For 8 crystals of three elements, the effective hole mass and volume per atom were obtained from mBEEF calculations carried out with VASP, and the results are collected in the following table.

| crystal | structure | hole mass (mₑ) | volume per atom (Å³) |
|---|---|---|---|
| Li4SnO4 | Cmcm | 1.740 | 10.37 |
| RuWO4 | I4_1md | 0.950 | 10.92 |
| Al2CS | P-4m2 | 0.505 | 15.07 |
| NaLi2As | Heusler | 0.342 | 15.95 |
| LiAlS2 | P6_3/mmc | 0.812 | 19.22 |
| AlAuS2 | P6_3/mmc | 0.643 | 19.39 |
| Be4Te3Se | P-4m2 | 0.327 | 20.99 |
| MgPb2S3 | P-3m1 | 0.258 | 23.53 |

A larger effective hole mass is usually accompanied by a smaller volume per atom in this table. An exception is LiAlS2 compared with Al2CS. Its effective hole mass is larger: 0.812 mₑ versus 0.505 mₑ. Its volume per atom is larger: 19.22 Å³ versus 15.07 Å³. A further counterexample is provided by AlAuS2 and NaLi2As. Although the effective hole mass of AlAuS2 is larger (0.643 mₑ against 0.342 mₑ), its volume per atom is larger, at 19.39 Å³ as opposed to 15.95 Å³ for NaLi2As. The 4 crystals that contain sulfur have a mean volume per atom of 19.30 Å³, compared with 14.56 Å³ for the others. The extremes of the volume per atom in this set are MgPb2S3, at 23.53 Å³, and Li4SnO4, at 10.37 Å³, the former being the largest and the latter the smallest.